## Minimum direct gaps of crystals with the rock-salt structure: Calculated Values

Calculated with PBE in Elk 10.4.9, the minimum direct gaps of 10 crystals with the rock-salt structure are collected in the table below. The crystal structures were relaxed beforehand with r2SCAN. The mean atomic mass is not a calculated result but follows from the formula.

```
crystal,minimum direct gap (eV),mean atomic mass (u)
PbS,0.44,119.63
ZnO,2.29,40.69
SrSe,2.81,83.30
CaSe,2.99,59.52
AgCl,3.00,71.66
NaI,3.67,74.95
CaO,4.03,28.04
NaBr,4.21,51.45
NaCl,5.21,29.22
LiCl,6.45,21.20
```

Of all entries, LiCl reaches the largest minimum direct gap (6.45 eV) and PbS the smallest (0.44 eV). Where the mean atomic mass is higher, the minimum direct gap is usually smaller. The tendency fails for NaI and ZnO. Although NaI has the higher mean atomic mass, 74.95 u against 40.69 u, its minimum direct gap of 3.67 eV is larger than the 2.29 eV of ZnO. Down the group, the minimum direct gap falls without a break: NaCl 5.21 eV, NaBr 4.21 eV, NaI 3.67 eV. For the rest of the table the mean minimum direct gap is 2.92 eV, compared with 4.89 eV for the 3 crystals that contain chlorine.